### Calculated longitudinal speed of sound, density and shear modulus of crystals of four elements

This entry collects calculated values of the longitudinal speed of sound, density and shear modulus for 19 crystals of four elements. All calculations were carried out in LAMMPS 22 Jul 2025 at the Stillinger-Weber level.

| crystal | structure | longitudinal speed of sound (km/s) | density (g/cm³) | shear modulus (GPa) |
|---|---|---|---|---|
| ZnCd3Se3S | Amm2 | 4.392 | 5.45 | 33.4 |
| Zn2Cd4Te3S3 | C2 | 4.246 | 5.35 | 28.4 |
| Zn2HgSe2S | I-4m2 | 4.139 | 6.13 | 27.2 |
| Cd4Hg2Se3S3 | P3m1 | 3.972 | 6.22 | 30.4 |
| ZnHg8Te6S3 | P31m | 3.073 | 7.80 | 17.1 |
| Cd5Hg2Te6Se | Imm2 | 3.267 | 6.51 | 19.2 |
| ZnCd6HgSe8 | P1 | 3.963 | 6.02 | 29.6 |
| CdHg3Te2S2 | Cmm2 | 3.190 | 7.38 | 18.5 |
| Zn4Hg4Te5S3 | P3m1 | 3.573 | 6.88 | 19.1 |
| Hg6Te4SeS | C222 | 2.904 | 8.10 | 15.9 |
| ZnHg3Te2Se2 | Cm | 3.122 | 7.64 | 18.0 |
| Zn4TeSeS2 | P-42m | 5.137 | 4.84 | 34.6 |
| Zn4Te2SeS | P3m1 | 5.013 | 5.23 | 34.7 |
| Cd6TeSe3S2 | P3m1 | 4.125 | 5.52 | 30.6 |
| Zn2CdHgS4 | P-42m | 4.590 | 5.34 | 27.6 |
| ZnCdHgSe3 | C222 | 3.716 | 6.53 | 25.1 |
| Cd2Hg3Te2Se3 | R3m | 3.184 | 7.24 | 19.5 |
| Cd5Te2Se2S | Imm2 | 3.842 | 5.68 | 26.1 |
| Zn6Te4SeS | P3 | 4.637 | 5.41 | 30.1 |

For most pairs of crystals in the table, the one with the higher longitudinal speed of sound has the lower density. An exception is Zn2HgSe2S compared with Cd5Te2Se2S: its longitudinal speed of sound is higher, 4.139 km/s against 3.842 km/s, yet its density, 6.13 g/cm³, is higher than the 5.68 g/cm³ of Cd5Te2Se2S. The 12 crystals that contain mercury have a mean longitudinal speed of sound of 3.558 km/s, against 4.485 km/s for the remaining entries. Of all entries, the longitudinal speed of sound is highest for Zn4TeSeS2 and lowest for Hg6Te4SeS, the values being 5.137 km/s and 2.904 km/s respectively.